This table holds the calculated band gaps of 9 crystals of space group I-4. The calculations were done in GPAW at the LDA level. For the geometry, we used structures that had already been relaxed with HSE06. Unlike the other columns, the mean atomic mass is simply worked out from the formula.

| crystal | mean atomic mass (u) | band gap (eV) |
|---|---|---|
| Lu4GeSnTe2 | 143 | 0.27 |
| ZnCuAgSnSe4 | 84 | 0.00 |
| InAu2BS4 | 81 | 0.00 |
| MgGa2SiAs4 | 61 | 0.39 |
| BeAg2SnS4 | 59 | 0.85 |
| AlGaAg2S4 | 55 | 1.31 |
| SnSiO4 | 35 | 3.30 |
| Zn4SiGeO8 | 35 | 2.28 |
| Li2InBS4 | 33 | 2.85 |

In most cases, the crystal with the larger band gap has the lower mean atomic mass. Lu4GeSnTe2 and InAu2BS4 go against this tendency. With a band gap of 0.27 eV, Lu4GeSnTe2 is above InAu2BS4 (0.00 eV), while the mean atomic mass of Lu4GeSnTe2, 143 u, is higher than that of InAu2BS4, 81 u. The 3 crystals that contain silicon have a mean band gap of 1.99 eV, while the others average 0.88 eV.